## Films that contain nitrogen, computed ionisation energy, electron affinity and surface energy

Below are 14 films that contain nitrogen. For each, ionisation energy, electron affinity and surface energy were calculated with PBEsol, using Quantum ESPRESSO 7.5.

```
crystal         crystal structure    film  ionisation energy (eV)  electron affinity (eV)  surface energy (J/m²)
ZnGeN2(010)                P2_1/c   9.6 Å                    5.87                     4.3                    1.4
B2PN(11-20)                  P3m1   4.3 Å                    5.39                     5.3                    0.7
AlBPN(010)                     Cm   7.7 Å                    4.53                     4.2                    0.8
GaBN2(11-20)                  R3m   8.6 Å                    5.34                     3.2                    0.9
Sc3Ga2N5(100)                C2/m  13.5 Å                    4.35                     3.5                    2.7
LiSiNO(100)                Pca2_1   7.8 Å                    6.06                     2.5                    1.7
Al2GaN3(100)               Cmc2_1  14.1 Å                    5.93                     3.2                    2.4
GaIn3N4(010)                   Cm   5.2 Å                    5.30                     4.8                    1.5
GaInN2(010)                    Cm   6.7 Å                    5.55                     4.7                    1.5
AlN(110)                rock salt  11.5 Å                    4.59                     3.4                    3.4
Ga3AlN4(11-20)               P3m1   6.3 Å                    5.93                     3.9                    2.0
InAlN2(110)                P4/mmm   4.4 Å                    3.87                     3.7                    0.9
YScN2(010)                   C2/m   9.9 Å                    3.15                     2.6                    2.3
YSc5N6(010)                  Cmmm   6.8 Å                    3.79                     3.6                    1.5
```

The ionisation energy is highest for LiSiNO(100) (6.06 eV) and lowest for YScN2(010) (3.15 eV). The electron affinity and the ionisation energy show no clear relation in this table. The mean ionisation energy is 3.76 eV for the 3 crystals that contain scandium. It is 5.31 eV for the rest.